The following table summarizes the mean nearest-neighbour distance and work function calculated for 17 films with (001) faces, where every calculation used PBEsol in the unnamed plane-wave code.

| crystal | crystal structure | film | mean nearest-neighbour distance (Å) | work function (eV) |
|---|---|---|---|---|
| YbTe(001) | rock salt | 12.5 Å | 3.0429 | 3.2 |
| Nb(001) | bcc | 14.7 Å | 2.7795 | 3.7 |
| ZrVP(001) | Pnma | 11.7 Å | 2.4833 | 3.9 |
| Ti2PdSi2Ge(001) | – | 9 Å, Pd at the surface | 2.5409 | 4.3 |
| Ga4Ru3(001) | C2/m | 9.6 Å | 2.4696 | 4.3 |
| InAu3BiSb(001) | P2_1/m | 8.8 Å | 2.7067 | 4.4 |
| Cu4Pt(001) | Immm | 13.0 Å | 2.4950 | 4.4 |
| W2MoSiGe5(001) | C2 | 20.2 Å | 2.5509 | 4.5 |
| NiSi(001) | Pnma | 13.8 Å | 2.2593 | 4.5 |
| Al4Ni3(001) | C2/m | 9.1 Å | 2.3736 | 4.5 |
| FeNi(001) | Pmma | 12.9 Å | 2.4368 | 4.6 |
| Fe2MoB4(001) | – | 12 Å, Fe at the surface | 1.9334 | 4.7 |
| AlAs(001) | rock salt | 7.9 Å | 2.5711 | 4.8 |
| PdSe2(001) | Pa-3 | 12.7 Å | 2.4586 | 4.9 |
| GaMo4Se8(001) | F-43m | 10.1 Å | 2.4316 | 4.9 |
| Rh2WO6(001) | P4_2/mnm | 4.5 Å | 1.9163 | 5.0 |
| FeCo2Ru(001) | – | 8 Å, Ru at the surface | 2.3865 | 5.0 |

ZrVP(001) and PdSe2(001) are almost equal in mean nearest-neighbour distance, at 2.4833 Å and 2.4586 Å, but their work functions of 3.9 eV and 4.9 eV are clearly distinct. The work function tends to decrease as the mean nearest-neighbour distance increases, so that crystals whose mean nearest-neighbour distance is larger mostly show a smaller work function. Not all pairs follow the trend. For AlAs(001), the mean nearest-neighbour distance is larger than for Ga4Ru3(001) (2.5711 Å against 2.4696 Å), while the work function of AlAs(001) (4.8 eV) is larger than that of Ga4Ru3(001) (4.3 eV). An additional exception appears for PdSe2(001) and NiSi(001), where the larger mean nearest-neighbour distance belongs to PdSe2(001) (2.4586 Å, as opposed to 2.2593 Å) even though the work function of PdSe2(001) is larger (4.9 eV compared with 4.5 eV).